Band gap and density for a set of crystals of three elements

The following values of the band gap and density refer to 15 crystals of three elements and were obtained from r2SCAN calculations performed with VASP 6.6.1.

| crystal | band gap (eV) | density (g/cm³) |
|---|---|---|
| MgIn2N2 (R-3m) | 0.62 | 6.43 |
| NaPbF3 (cubic perovskite) | 2.37 | 4.40 |
| SrAl2H2 (P-3m1) | 0.00 | 2.85 |
| Ga4As3P (P-43m) | 1.26 | 5.02 |
| Al4AsN3 (P-43m) | 0.00 | 3.59 |
| Pt2SiAs2 (I4/mmm) | 0.00 | 10.01 |
| Ga2PN (R-3m) | 0.00 | 5.92 |
| Rb2BrCl (R-3m) | 5.03 | 3.07 |
| Ga3InP4 (Amm2) | 1.47 | 4.30 |
| YbZn2F2 (P-3m1) | 0.00 | 5.92 |
| Sr2TeS (P4/mmm) | 2.35 | 4.22 |
| TlAgS2 (P3m1) | 0.00 | 6.03 |
| Sr2MgAl3 (P6_3/mmc) | 0.00 | 3.09 |
| ZnTlBr3 (cubic perovskite) | 0.87 | 6.01 |
| Ga2SbAs (I-42d) | 0.58 | 5.44 |

A similar density does not imply a similar band gap: Rb2BrCl and Sr2MgAl3, at 3.07 g/cm³ and 3.09 g/cm³, have band gap values of 5.03 eV and 0.00 eV. The values of the density and of the band gap appear largely unrelated in the present selection.